For 10 crystals that contain iridium, the table gives the net spin moments per atom. These are calculated values, obtained with LDA in GPAW. The crystal structures used here had been relaxed beforehand with r2SCAN. Unlike the other columns, the mean atomic mass needs no calculation of this kind, since the formula alone fixes it.

| crystal | structure | mean atomic mass (u) | net moment per atom (μB) |
|---|---|---|---|
| Al4CoPtIr2 | Cmmm | 93 | 0.07 |
| Ga4CoIr3 | Im-3m | 114 | 0.00 |
| Co5IrWMo | Amm2 | 96 | 0.00 |
| MnIr | P4/mmm | 124 | 0.00 |
| Ga2CoIr | P4/mmm | 98 | 0.06 |
| CoNi2Ir3Si3 | P3m1 | 93 | 0.13 |
| Ga4Co3Ir | Im-3m | 81 | 0.03 |
| MnGa4Ir3 | Im-3m | 114 | 0.13 |
| Li7Mn4IrO12 | C2 | 27 | 0.58 |
| Co6NiIr | P-6m2 | 76 | 1.27 |

As a rule of thumb, a higher mean atomic mass goes with a smaller net spin moment per atom in this table, with some exceptions. MnGa4Ir3 and Ga4Co3Ir go against the tendency. Although the mean atomic mass of MnGa4Ir3 is higher (114 u versus 81 u), its net spin moment per atom is larger than that of Ga4Co3Ir (0.13 μB versus 0.03 μB).